## Table of bulk modulus and formation energy: crystals of space group C2/m

Logged here are 11 crystals of space group C2/m with their bulk modulus and formation energy, computed at the LDA level using CP2K. No calculation was needed for the mean atomic mass, which is fixed by the formula.

```
crystal,mean atomic mass (u),bulk modulus (GPa),formation energy (eV/atom)
Al3Cu,36.12,104,-0.0651
ScInCu2O4,43.86,150,-1.9383
Ti2SiGe,49.11,139,-0.5665
GeSeS,61.22,41,-0.2527
TiSnSe2S2,64.77,42,-0.8015
Ni3Sn2Sb2,93.86,120,-0.1353
Ge3SnTe4,105.88,54,-0.0959
InBiSe3,112.14,41,-0.4063
GeSn2Te4,117.21,40,-0.1144
SiSnPb,118.00,46,0.2731
InTe,121.21,30,-0.2986
```

There is a general tendency in the table for a higher mean atomic mass to go with a lower bulk modulus, although it does not hold for every pair. It does not hold for Ge3SnTe4 against GeSeS: mean atomic mass 105.88 u against 61.22 u, but bulk modulus 54 GPa against 41 GPa, so the bulk modulus of Ge3SnTe4 is higher. Splitting the table, the 3 crystals that contain selenium average 41 GPa in bulk modulus, and the rest average 85 GPa. The bulk modulus is highest for ScInCu2O4 (150 GPa) and lowest for InTe (30 GPa).